This data set contains 8 point defects in crystals that contain gallium. For each, the unnamed code with HSE06 provides the calculated maximum atomic spin moment and maximum gap near the Fermi level. Before these calculations, we relax all crystal structures with r2SCAN.

| crystal | crystal structure | defect | max. spin moment of an atom (μB) | max. gap near the Fermi level (eV) |
|---|---|---|---|---|
| Sc2AlGaO6 | R3 | Al vacancy, cell of 39 atoms | 0.53 | 4.53 |
| Al2GaInN4 | P-42m | N interstitial, cell of 65 atoms | 0.24 | 2.40 |
| GaF3 | R-3c | Hg-doped, cell of 32 atoms | 0.33 | 5.05 |
| InGaZnO4 | R3m | Na-doped, cell of 49 atoms | 0.26 | 2.58 |
| YGa2N3 | P3m1 | Y vacancy, cell of 23 atoms | 0.21 | 1.90 |
| Sc3Al2GaN6 | R3 | N vacancy (site 2 of 4), cell of 23 atoms | 0.07 | 1.31 |
| Sc2GaInO6 | R3 | Sc vacancy (site 2 of 2), cell of 39 atoms | 0.67 | 2.49 |
| CaGa2O4 | spinel | Ga vacancy, cell of 27 atoms | 0.52 | 2.65 |

The table's largest maximum gap near the Fermi level belongs to Hg-doped GaF3 (5.05 eV), its smallest to the N vacancy in Sc3Al2GaN6 (1.31 eV). The maximum gap near the Fermi level and the maximum atomic spin moment tend to rise together: a larger maximum gap near the Fermi level usually comes with a larger maximum atomic spin moment.

Hg-doped GaF3 and the Sc vacancy in Sc2GaInO6 run against this tendency: Hg-doped GaF3 has the larger maximum gap near the Fermi level (5.05 eV against 2.49 eV), yet its maximum atomic spin moment is smaller (0.33 μB against 0.67 μB). Averaged over the 3 crystals that contain nitrogen, the maximum gap near the Fermi level comes to 1.87 eV. The other crystals give a mean of 3.46 eV.